### Palladium-doped crystals that contain nickel, with calculated maximum atomic spin moment, change in volume per atom, distance to the site's neighbours and density of states near the Fermi level

The table below lists the maximum atomic spin moment, change in volume per atom, distance to the site's neighbours and density of states near the Fermi level of 7 palladium-doped crystals that contain nickel, all calculated with r2SCAN in the unnamed code.

```
crystal   crystal structure                      defect  max. spin moment of an atom (μB)  change in volume (%)  mean distance to neighbours (Å)  DOS within 0.4 eV of the Fermi level (states/eV per atom)
Ni3Pt            Cu3Au type  Pd-doped, cell of 32 atoms                             0.921                   1.2                             2.62                                                       1.13
FeCo4Ni4             I4/mmm  Pd-doped, cell of 27 atoms                             3.039                   1.8                             2.53                                                       0.93
MnFeNi6               Fm-3m  Pd-doped, cell of 32 atoms                             3.555                   1.5                             2.55                                                       0.53
Co5Ni4               I4/mmm  Pd-doped, cell of 27 atoms                             1.984                   1.7                             2.53                                                       0.93
FeNi                 P4/mmm  Pd-doped, cell of 32 atoms                             3.004                   1.5                             2.57                                                       0.62
MnNi              CsCl type  Pd-doped, cell of 32 atoms                             3.881                   1.5                             2.59                                                       0.48
InNi3            Cu3Au type  Pd-doped, cell of 32 atoms                             0.381                   1.2                             2.67                                                       0.75
```

There is a general tendency for the change in volume per atom to decrease as the distance to the site's neighbours increases, with some departures from it. Averaged over the 3 crystals that contain iron, the distance to the site's neighbours is 2.55 Å. The remaining crystals average 2.60 Å.